We report the volume per atom and formation energy of 8 crystals that contain cobalt. All values were obtained from PBEsol calculations performed with the unnamed plane-wave code.

```
crystal      structure  volume per atom (Å³)  formation energy (eV/atom)
Co3NiSi4            R3                  10.7                      -0.686
TaNbCo6          P-6m2                  11.5                      -0.247
Ti2TaAl3Co6       Pmm2                  12.4                      -0.364
Co2Ni2SiGe3         P1                  12.6                      -0.410
Co3Ni3As4P2         Cm                  12.9                      -0.431
CoPdGe2         Pmc2_1                  14.2                      -0.412
Nb6CoRh          P-4m2                  16.3                      -0.175
Li2CoCl4          Cmmm                  18.1                      -1.316
```

Among the crystals considered, Nb6CoRh has the highest formation energy (-0.175 eV/atom), while Li2CoCl4 has the lowest (-1.316 eV/atom). For the crystals listed, the volume per atom shows no evident dependence on the formation energy.